## Crystals of three elements and their calculated Fermi velocity and density of states near the Fermi level

This entry collects the Fermi velocity and density of states near the Fermi level of 11 crystals of three elements. The values are results of revPBE calculations performed with PySCF. Structural relaxation preceded these calculations and was carried out with PBEsol. It should be understood that the mean atomic mass follows from the formula and is not a calculated result.

```
crystal,mean Fermi velocity (×10⁵ m/s),DOS within 0.2 eV of the Fermi level (states/eV per atom),mean atomic mass (u)
ZrMoN2 (P-3m1),3.6,0.3,54
CoSiGe (half-Heusler),6.5,0.4,53
WMoN2 (P-3m1),7.4,0.4,77
Lu2NiIr (Heusler),6.4,0.5,150
NbRuN2 (Pmm2),3.5,0.5,55
ZrNbN2 (Pmm2),3.4,0.5,53
CrMoN2 (P-3m1),4.5,0.6,44
Ti2NiIr (Heusler),3.1,1.0,87
CoMoSi (half-Heusler),1.9,1.2,61
TbZn2Ga (Heusler),2.4,1.3,90
HfCoSi (half-Heusler),1.9,1.3,89
```

Taken as a whole, the table shows a lower Fermi velocity for crystals whose density of states near the Fermi level is higher. An exception is found in Lu2NiIr and ZrMoN2. The density of states near the Fermi level of Lu2NiIr is higher (0.5 states/eV per atom against 0.3 states/eV per atom), but its Fermi velocity, at 6.4 ×10⁵ m/s, is higher than that of ZrMoN2, at 3.6 ×10⁵ m/s. CrMoN2 and NbRuN2 also run counter to the general trend: with 0.6 states/eV per atom against 0.5 states/eV per atom, CrMoN2 has the higher density of states near the Fermi level, while its Fermi velocity (4.5 ×10⁵ m/s) is higher than that of NbRuN2 (3.5 ×10⁵ m/s).